# Films with (010) faces: calculated ionisation energy, electron affinity, minimum direct gap and surface energy

For 13 films with (010) faces, the ionisation energy, electron affinity, minimum direct gap and surface energy given below were obtained from PBE calculations performed in Quantum ESPRESSO 7.5.

```
crystal         crystal structure    film  ionisation energy (eV)  electron affinity (eV)  minimum direct gap (eV)  surface energy (J/m²)
Cs2BrCl(010)                 C2/m   5.1 Å                    5.48                   1.383                    4.096                    0.1
NaLiCl2O8(010)               Amm2   6.8 Å                    7.69                   2.196                    5.499                    0.1
Sc2BiN3(010)                 Immm   7.2 Å                    3.52                   3.030                    0.787                    0.6
ZrGeO4(010)                P2_1/m   7.4 Å                    7.08                   3.767                    3.427                    0.6
Cd3Te2Se(010)                Imm2   6.9 Å                    5.42                   3.954                    1.461                    0.2
ZnBe3O4(010)                 Amm2  17.0 Å                    6.54                   4.030                    2.675                    1.1
Ga5AsP4(010)                   Cm   7.9 Å                    5.29                   4.039                    1.495                    0.7
GaInAsP(010)               Pmc2_1  14.3 Å                    4.82                   4.100                    0.721                    0.5
MgZn3O4(010)                   Cm   8.2 Å                    5.95                   4.194                    1.755                    1.0
Al3As2P(010)                 Imm2  18.0 Å                    5.40                   4.390                    1.525                    0.7
HfTiO4(010)                P2_1/c   9.5 Å                    7.56                   4.579                    2.977                    0.8
Ga4As3P(010)                   Cm   6.0 Å                    5.10                   4.716                    0.685                    0.6
AlGaTlP3(010)                Imm2   6.0 Å                    5.16                   4.765                    0.891                    0.7
```

- NaLiCl2O8(010) has the largest minimum direct gap in the table (5.499 eV), and Ga4As3P(010) the smallest minimum direct gap (0.685 eV).
- A larger minimum direct gap generally goes with a higher ionisation energy in this set.
- The tendency does not hold for Cs2BrCl(010) relative to ZnBe3O4(010): with 4.096 eV against 2.675 eV, Cs2BrCl(010) has the larger minimum direct gap, but its ionisation energy of 5.48 eV is lower than that of ZnBe3O4(010), 6.54 eV.
- A similar departure occurs for Sc2BiN3(010) and Ga4As3P(010). Although Sc2BiN3(010) has the larger minimum direct gap (0.787 eV, compared with 0.685 eV for Ga4As3P(010)), the ionisation energy of Sc2BiN3(010) is lower, at 3.52 eV against 5.10 eV.
- Separating the 5 crystals that contain oxygen from the others gives mean minimum direct gap values of 3.267 eV and 1.458 eV, respectively.